For 9 crystals of three elements, the band gap and effective hole mass were computed with TPSS in VASP 6.6.1, and the results appear in the table.

\begin{tabular}{lrrr}
\hline
crystal & structure & band gap (eV) & hole mass (mₑ) \\
\hline
RbGeI3 & cubic perovskite & 0.61 & 0.06 \\
Al3As2P & Imm2 & 1.51 & 0.33 \\
InAlN2 & P3m1 & 0.79 & 0.35 \\
Al2Ga3N5 & I-4m2 & 2.43 & 0.48 \\
Al3P2N & Imm2 & 0.43 & 0.52 \\
Zn2CdS3 & P3m1 & 1.57 & 0.52 \\
LiInO2 & I4\_1/amd & 1.97 & 1.03 \\
MgSiO3 & R3c & 5.55 & 1.79 \\
MgTiO3 & R3c & 3.41 & 1.82 \\
\hline
\end{tabular}

Where the effective hole mass was larger, the band gap was usually larger too. The tendency did not hold for Al3P2N and Al3As2P. Although Al3P2N had the larger effective hole mass, 0.52 mₑ against 0.33 mₑ, its band gap was smaller (0.43 eV against 1.51 eV).

The 3 crystals that contain oxygen had a mean band gap of 3.64 eV, the rest one of 1.22 eV. The band gap ranged from 0.43 eV for Al3P2N to 5.55 eV for MgSiO3.